Films with (001) faces compared by ionisation energy, surface energy and band gap

The values in the following table, the ionisation energy, surface energy and band gap of 13 films with (001) faces, were obtained from r2SCAN calculations in VASP.

```
crystal       crystal structure    film  ionisation energy (eV)  surface energy (J/m²)  band gap (eV)
KHgSe(001)                 C2/m   7.2 Å                     3.5                    0.2            1.2
SnTe(001)             rock salt   9.4 Å                     4.3                    0.2            0.4
CaCl2(001)                 Pnnm   4.1 Å                     8.3                    0.3            6.3
NaSbO2(001)                C2/c   8.7 Å                     4.8                    0.5            2.2
AlSiP3(001)                Pnma   6.1 Å                     5.3                    0.5            1.4
Ba2PdO3(001)               Immm   6.6 Å                     2.4                    0.5            0.4
HfTiO4(001)                C2/m  13.1 Å                     7.0                    0.7            3.6
TiO2(001)                  Pnma  18.0 Å                     6.9                    0.9            3.0
LiScO2(001)            P4_12_12   8.2 Å                     5.2                    1.4            3.9
Hf2N2O(001)                C2/c   7.2 Å                     7.4                    1.5            3.5
HfO2(001)                P2_1/c  13.1 Å                     7.4                    1.8            4.3
BeO(001)               P4_2/mnm  13.4 Å                     7.3                    2.0            6.2
SiGeO4(001)             P-42_1m  16.8 Å                     6.6                    2.8            1.6
```

Crystals with a larger band gap tend to have a higher ionisation energy as well. Not every pair fits, however. Compared with TiO2(001), LiScO2(001) has the larger band gap, 3.9 eV against 3.0 eV, and still its ionisation energy of 5.2 eV is lower than the 6.9 eV of TiO2(001). NaSbO2(001) and AlSiP3(001) likewise break the trend: NaSbO2(001) has the larger band gap (2.2 eV against 1.4 eV), yet its ionisation energy of 4.8 eV is lower than the 5.3 eV found for AlSiP3(001). Among the crystals, 3 contain hafnium. Their ionisation energy averages 7.3 eV, while that of the others averages 5.5 eV. At 8.3 eV, the ionisation energy of CaCl2(001) is the highest in the table. At the other end stands Ba2PdO3(001), whose ionisation energy of 2.4 eV is the lowest.